### Crystals of space group P6_3/mmc: band gap, density and volume per atom

I calculated the band gap, density and volume per atom of 11 crystals of space group P6_3/mmc with MS-PBEl, using VASP, and put the results in the table below. The mean atomic mass isn't a calculated result. It follows directly from the formula.

```
crystal  band gap (eV)  density (g/cm³)  volume per atom (Å³)  mean atomic mass (u)
Ge                0.00              5.2                23.173                 72.63
CsYO2             1.50              5.0                21.160                 63.45
NbS               0.00              5.5                18.792                 62.48
YAgO2             2.68              5.7                16.775                 57.19
YAuO2             2.80              7.9                16.774                 79.47
YCuO2             2.81              4.9                15.655                 46.11
LiYO2             3.82              3.5                15.226                 31.96
Ti2AlC            0.00              4.0                14.006                 33.68
Ti2GeC            0.00              5.6                13.332                 45.09
TiN               0.00              4.5                11.302                 30.94
AlAgO2            1.58              6.2                11.213                 41.71
```

If you follow one element down its group, YCuO2 2.81 eV, YAgO2 2.68 eV, YAuO2 2.80 eV, the band gap neither rises nor falls consistently. The band gap tells you little about the mean atomic mass in this table. I don't see a consistent pattern. Taking only the 6 crystals that contain oxygen, the average band gap is 2.53 eV. The remaining crystals average 0.00 eV. I find almost equal band gap values for YAuO2 and YCuO2, 2.80 eV and 2.81 eV, but a clear gap in the mean atomic mass, 79.47 u against 46.11 u.